### Table of volume per atom and density for crystals that contain oxygen

This entry covers 11 crystals that contain oxygen. Their volume per atom and density come from PET-OMat-S+D3(BJ) calculations run in UPET 0.3.1. The column for the mean atomic mass is taken from the formula rather than from the calculations.

| crystal | structure | volume per atom (Å³) | density (g/cm³) | mean atomic mass (u) |
|---|---|---|---|---|
| NaCO2 | P2_1/c | 11.8 | 2.36 | 17 |
| V2O5 | Pmmn | 13.0 | 3.33 | 26 |
| InHO2 | Pmn2_1 | 10.2 | 6.00 | 37 |
| Sr2VGaO6 | Fm-3m | 11.6 | 5.60 | 39 |
| TiZnWO6 | Cm | 12.0 | 6.05 | 44 |
| BaTi2PbO6 | Amm2 | 13.0 | 6.85 | 54 |
| WSnO5 | C2 | 12.1 | 7.48 | 55 |
| Sr2BiAsO6 | I4/m | 13.8 | 6.68 | 56 |
| ZnSn3O4 | I4mm | 17.1 | 5.90 | 61 |
| ZnPbO3 | R-3 | 12.6 | 8.47 | 64 |
| Gd2SO2 | P-3m1 | 16.9 | 7.44 | 76 |

As a rule, the density and the mean atomic mass go up together here, though not in every case. BaTi2PbO6 does not fit this tendency. Its density is higher than that of ZnSn3O4 (6.85 g/cm³ against 5.90 g/cm³), yet its mean atomic mass is lower (54 u against 61 u).

Why is ZnSn3O4 less dense than BaTi2PbO6 when its atoms are heavier? Its volume per atom is larger, 17.1 Å³ against 13.0 Å³. Density equals mean atomic mass divided by volume per atom, so the extra room is enough to give ZnSn3O4 the lower value. ZnPbO3 has the highest density in the table, at 8.47 g/cm³, and NaCO2 the lowest, at 2.36 g/cm³. Take InHO2 and ZnSn3O4: their density hardly differs (6.00 g/cm³ versus 5.90 g/cm³), yet their mean atomic mass is 37 u and 61 u.